We have now calculated the minimum direct gaps for 6 crystals that contain zirconium, using r2SCAN0 in the unnamed code, and the results are collected in the table. Before these calculations, we relaxed all structures with PBE. The mean atomic mass in the table follows from the formula alone, so no calculation was needed for it.

```
crystal             mean atomic mass (u)  minimum direct gap (eV)
ZrSi3O8 (P2/m)                        25                     4.05
ZrSiN2O (P2_1)                        33                     5.61
Ba4MgZr5O15 (Cmmm)                    51                     5.69
Ba4CaZr5O15 (Cmmm)                    51                     5.97
Ba4SrZr5O15 (Cmmm)                    53                     5.97
Ba4Zr5PbO15 (Cmmm)                    58                     5.95
```

On the whole, the mean atomic mass follows the minimum direct gap upward, although some crystals may not fit the trend. The trend does not hold for Ba4CaZr5O15 compared with Ba4Zr5PbO15. With 5.97 eV against 5.95 eV, Ba4CaZr5O15 has the larger minimum direct gap, but its mean atomic mass of 51 u is lower than that of Ba4Zr5PbO15, which is 58 u.